## Calculated density, volume per atom and formation energy, crystals of space group P3m1

Runs in MACE with MACE-MPA-0 gave the density, volume per atom and formation energy of the 8 crystals of space group P3m1 listed in the table.

| crystal | density (g/cm³) | volume per atom (Å³) | formation energy (eV/atom) |
|---|---|---|---|
| TiMoN2 | 7.20 | 9.90 | -0.971 |
| ZrHfSiO6 | 7.20 | 10.10 | -2.961 |
| AlIn3P3N | 4.51 | 22.03 | -0.178 |
| Zr2CN | 6.83 | 12.67 | -1.354 |
| Ni5Pt3Si4 | 10.84 | 12.65 | -0.501 |
| Ga2InBP4 | 4.03 | 20.05 | -0.094 |
| Re7Mo3 | 17.07 | 15.48 | 0.139 |
| ZrTiN2 | 6.36 | 10.91 | -1.716 |

A higher formation energy tended to go with a larger volume per atom in this table. Against this tendency, the volume per atom of TiMoN2 (9.90 Å³) was smaller than that of ZrTiN2 (10.91 Å³), even though TiMoN2 had the higher formation energy (-0.971 eV/atom against -1.716 eV/atom). For the 3 crystals that contain zirconium, the mean volume per atom came to 11.23 Å³. For the remaining crystals it came to 16.02 Å³.

Calculations like these do not tell whether a crystal can be made. Some of the crystals listed exist only on paper.